# Comparing crystals of space group Fm-3m by Poisson's ratio, Young's modulus, elastic constant C12 and electronic permittivity

For 15 crystals of space group Fm-3m we calculated the Poisson's ratio, Young's modulus, elastic constant C12 and electronic permittivity with PBE in VASP 6.6.1, and the results are in the table below.

```
crystal     Poisson's ratio  Young's modulus (GPa)  C12 (GPa)  electronic relative permittivity
Na2TaNbO6            0.2598                    270       71.9                             5.678
BaSrTi2O6            0.2332                    265      101.3                             6.561
Ba2TiPbO6            0.2516                    195       78.2                             6.275
Na2LiAlF6            0.2571                     84       39.7                             1.938
Li3As                0.1757                     76       29.9                             8.674
K2LiAlF6             0.2980                     59       42.3                             2.054
Li6CdCl8             0.2580                     39       19.9                             3.046
Rb2KScH6             0.2307                     31        8.3                             3.003
Cs2GaAgF6            0.3830                     28       37.2                             2.582
Cs2NaLaCl6           0.2828                     22        8.9                             2.648
Rb2SiF6              0.3096                     21       13.0                             1.883
Ag2SiF6              0.4045                     19       28.8                             2.535
K2HfCl6              0.2858                     15        8.5                             2.776
Rb2TeBr6             0.2845                     12        6.6                             3.740
Cs2PbF6              0.3345                     12        8.7                             2.138
```

There is a rough trend that the Poisson's ratio is lower where the electronic permittivity is higher. The trend breaks for K2HfCl6 and Na2LiAlF6. K2HfCl6 has an electronic permittivity of 2.776 and Na2LiAlF6 one of 1.938, yet the Poisson's ratio is 0.2858 for K2HfCl6 and 0.2571 for Na2LiAlF6, so higher for K2HfCl6. Na2TaNbO6 and Rb2KScH6 are a further case. With an electronic permittivity of 5.678 against 3.003, Na2TaNbO6 has the higher electronic permittivity, and still its Poisson's ratio is higher: 0.2598 for Na2TaNbO6, 0.2307 for Rb2KScH6.